Maximum zone-centre phonon frequency without LO shift, volume per atom and minimum optical phonon frequency for a set of crystals of space group I4/mmm

This table lists the maximum zone-centre phonon frequency without LO shift, volume per atom and minimum optical phonon frequency of 13 crystals of space group I4/mmm, which I calculated with rigid-ion Morse in LAMMPS 22 Jul 2025.

| crystal | max. phonon at Γ, no LO shift (cm⁻¹) | volume per atom (Å³) | min. optical phonon at Γ (cm⁻¹) |
|---|---|---|---|
| Ba2GeO4 | 675.98 | 14.6 | 101.9 |
| Mg4ZnO5 | 682.69 | 9.4 | 127.5 |
| Mg4MnO5 | 682.84 | 9.8 | 129.1 |
| Sr2TiO4 | 690.93 | 13.8 | 108.4 |
| Sr3Al2O6 | 746.23 | 13.1 | 81.0 |
| Sr2SnO4 | 752.30 | 15.0 | 88.5 |
| Ca2SiO4 | 844.00 | 11.0 | 184.6 |
| Zn2SiO4 | 884.22 | 9.5 | -143.9 |
| Zr3Ti2O10 | 895.00 | 10.6 | -131.0 |
| Zr2GeO6 | 906.41 | 10.4 | -172.6 |
| Sr2ZrO4 | 916.26 | 15.8 | 73.4 |
| Mg3Zr2O7 | 945.97 | 13.4 | -194.2 |
| Ca2ZrO4 | 977.98 | 14.6 | -99.4 |

Crystals with a higher minimum optical phonon frequency mostly have a lower maximum zone-centre phonon frequency without LO shift. Ca2SiO4 has a higher minimum optical phonon frequency than Ba2GeO4 (184.6 cm⁻¹ against 101.9 cm⁻¹), yet its maximum zone-centre phonon frequency without LO shift is higher (844.00 cm⁻¹ against 675.98 cm⁻¹). Of the crystals in the table, 5 contain zirconium. Their mean minimum optical phonon frequency is -104.8 cm⁻¹, while the others average 84.6 cm⁻¹. In this table, a negative frequency stands for an imaginary one. An imaginary frequency means that the structure is not stable in this form.